### Worked example: elastic constant C13, mean nearest-neighbour distance and elastic constant C44 of crystals of space group P31m

In this exercise we look at 10 crystals of space group P31m. For each one, the elastic constant C13, mean nearest-neighbour distance and elastic constant C44 were calculated with Stillinger-Weber, using LAMMPS.

```
crystal        C13 (GPa)  mean nearest-neighbour distance (Å)  C44 (GPa)
CdHg5Te6           30.03                                2.798       13.8
Cd6TeS5            30.03                                2.548       34.0
Cd5HgSeS5          32.43                                2.534       34.0
Hg6Te3SeS2         36.86                                2.619       15.6
Hg3SeS2            44.31                                2.550       20.1
Zn6Te5S            45.29                                2.523       22.1
Hg6TeS5            45.39                                2.555       19.9
Zn3Hg3TeSe3S2      45.44                                2.472       23.6
Zn6TeS5            53.84                                2.379       26.1
Zn6Te3SeS2         55.27                                2.453       28.2
```

If we sort by mean nearest-neighbour distance, CdHg5Te6 comes out on top with 2.798 Å and Zn6TeS5 ends up last with 2.379 Å. Here the two properties run against each other: where the mean nearest-neighbour distance is larger, the elastic constant C13 is usually lower. Compare Hg6TeS5 and Cd5HgSeS5. Hg6TeS5 has the larger mean nearest-neighbour distance, 2.555 Å against 2.534 Å. But its elastic constant C13, 45.39 GPa, is higher than the 32.43 GPa of Cd5HgSeS5. Cd5HgSeS5 and Hg3SeS2 have almost equal mean nearest-neighbour distance, 2.534 Å and 2.550 Å. Their elastic constant C13, however, is quite different, 32.43 GPa for Cd5HgSeS5 and 44.31 GPa for Hg3SeS2.